## Computed band gaps for crystals of three elements

Calculated with HSE06 in VASP, the band gaps of 8 crystals of three elements are collected in the table below. Before these calculations, all structures were relaxed with PBE. Unlike the other columns, the mean atomic mass comes from the formula rather than from the calculations.

| crystal | mean atomic mass (u) | band gap (eV) |
|---|---|---|
| CaCO3 (R3m) | 20.0 | 6.2 |
| Li4BrCl3 (R-3m) | 26.8 | 6.3 |
| ZrSiO4 (P321) | 30.6 | 6.3 |
| Zr3GeO8 (Amm2) | 39.5 | 4.1 |
| K2HfCl6 (Fm-3m) | 52.2 | 5.4 |
| GeSn5N8 (Pm) | 55.6 | 1.3 |
| Si3Ge7Sn2 (P3m1) | 69.2 | 0.0 |
| Ba4TeSe3 (Pm-3m) | 114.2 | 2.7 |

On average, the band gap is 1.8 eV for the 3 crystals that contain germanium and 5.4 eV for the rest. Taken over the whole table, a smaller band gap is mostly found together with a higher mean atomic mass. The tendency does not hold for ZrSiO4 and CaCO3. Of the two, ZrSiO4 has the higher mean atomic mass (30.6 u against 20.0 u), while its band gap is larger: 6.3 eV against 6.2 eV.